For 17 cadmium-doped crystals, we calculated the distance to the site's neighbours and change in volume per atom with PBE, using VASP. The results are collected in the table below.

| crystal | crystal structure | defect | mean distance to neighbours (Å) | change in volume (%) |
|---|---|---|---|---|
| Al4CuPt | I422 | Cd-doped, cell of 24 atoms | 3.063 | 1.608 |
| Ag | fcc | Cd-doped, cell of 27 atoms | 2.950 | 0.497 |
| Al3Ag | P4/mmm | Cd-doped, −1% biaxial strain in the (001) plane, cell of 32 atoms | 2.912 | 0.850 |
| Al10WMo | P312 | Cd-doped, cell of 36 atoms | 2.857 | 1.337 |
| GaCuTe2 | I-42d | Cd-doped, +1.6% biaxial strain in the (001) plane, cell of 32 atoms | 2.838 | 2.207 |
| AlGaIn4Sb6 | Pm | Cd-doped, cell of 24 atoms | 2.824 | −0.444 |
| AlCuTe2 | I-42d | Cd-doped, cell of 32 atoms | 2.816 | 0.928 |
| Al3Ga2InSb6 | P3m1 | Cd-doped, cell of 36 atoms | 2.813 | 0.426 |
| AlGa2Sb3 | P3m1 | Cd-doped, cell of 36 atoms | 2.802 | 0.704 |
| InAlSb2 | R3m | Cd-doped, cell of 28 atoms | 2.802 | −0.415 |
| AlGa3Sb4 | P-43m | Cd-doped, cell of 32 atoms | 2.793 | 0.865 |
| Mg2Pt | antifluorite | Cd-doped, cell of 24 atoms | 2.769 | 0.620 |
| Ga2CuAgSe4 | I-4 | Cd-doped, cell of 32 atoms | 2.687 | 1.755 |
| Ta2Ag2Te3S3 | Amm2 | Cd-doped, cell of 30 atoms | 2.671 | 0.813 |
| Ga3SbAsP | P3m1 | Cd-doped, cell of 24 atoms | 2.591 | 0.926 |
| AlGaIn2P4 | R3m | Cd-doped, cell of 32 atoms | 2.557 | 1.233 |
| InBN2 | P-4m2 | Cd-doped, cell of 32 atoms | 2.199 | −0.332 |

No clear tendency links the distance to the site's neighbours to the change in volume per atom in this table. At the top of the range in distance to the site's neighbours sits Cd-doped Al4CuPt with 3.063 Å, and at the bottom Cd-doped InBN2 with 2.199 Å.